Crystals of three elements: calculated minimum direct gaps

Calculated values of the minimum direct gaps are presented for 12 crystals of three elements. The calculations were carried out with VASP at the mBJ level. The calculations employ structures relaxed in advance with PBE. Unlike the other columns, the mean atomic mass is determined by the formula and not by calculation.

```
crystal           mean atomic mass (u)  minimum direct gap (eV)
Li2CO3 (C2/m)                    12.31                    6.969
TiSiO4 (P-42_1m)                 23.32                    2.914
Si2GeN4 (R3m)                    26.40                    3.834
MgZn2O3 (Imm2)                   33.84                    3.208
Al4AsP3 (P-4m2)                  34.47                    2.302
AlIn3O6 (R3)                     46.74                    3.468
Y2InN3 (P-3m1)                   55.78                    2.802
HfSiC2 (R3m)                     57.65                    1.970
SnPbF4 (P2_1)                    66.98                    4.740
Ag3BSe3 (R-3c)                   81.62                    1.144
Hf4SeS7 (R3m)                    84.78                    1.394
CsRbI8 (Pc)                     123.36                    2.119
```

On the whole, the data show an inverse tendency, with a smaller minimum direct gap mostly found alongside a higher mean atomic mass. SnPbF4 and TiSiO4 run counter to this tendency. The mean atomic mass of SnPbF4 (66.98 u) exceeds that of TiSiO4 (23.32 u), whereas the minimum direct gap of SnPbF4 (4.740 eV) is larger than that of TiSiO4 (2.914 eV). The mean minimum direct gap is 4.140 eV for the 4 crystals that contain oxygen and 2.538 eV for all others.